### Surface energy and density of states near the Fermi level across films with (110) faces

7 films with (110) faces listed. Their surface energy and density of states near the Fermi level were calculated with LDA, run in GPAW.

| crystal | crystal structure | film | surface energy (J/m²) | DOS within 0.2 eV of the Fermi level (states/eV per atom) |
|---|---|---|---|---|
| Hf2Cu(110) | I4/mmm | 4.4 Å | 2.1 | 1.34 |
| AlRu(110) | CsCl type | 12.5 Å | 2.6 | 0.89 |
| TiTaSi2Ge2(110) | F222 | 8.4 Å | 2.4 | 0.62 |
| MoSiGe(110) | I4mm | 11.4 Å | 2.3 | 0.54 |
| Si2Sn(110) | I4_1/amd | 8.7 Å | 1.2 | 0.51 |
| SrSi2(110) | I4_1/amd | 4.6 Å | 0.8 | 0.35 |
| Pt2SiGe(110) | Pmc2_1 | 9.3 Å | 1.2 | 0.28 |

Crystals with a higher density of states near the Fermi level mostly have a higher surface energy too. Not without exceptions. Compare Hf2Cu(110) and TiTaSi2Ge2(110). Hf2Cu(110) has the higher density of states near the Fermi level, 1.34 states/eV per atom against 0.62 states/eV per atom. But its surface energy is lower, 2.1 J/m² against 2.4 J/m².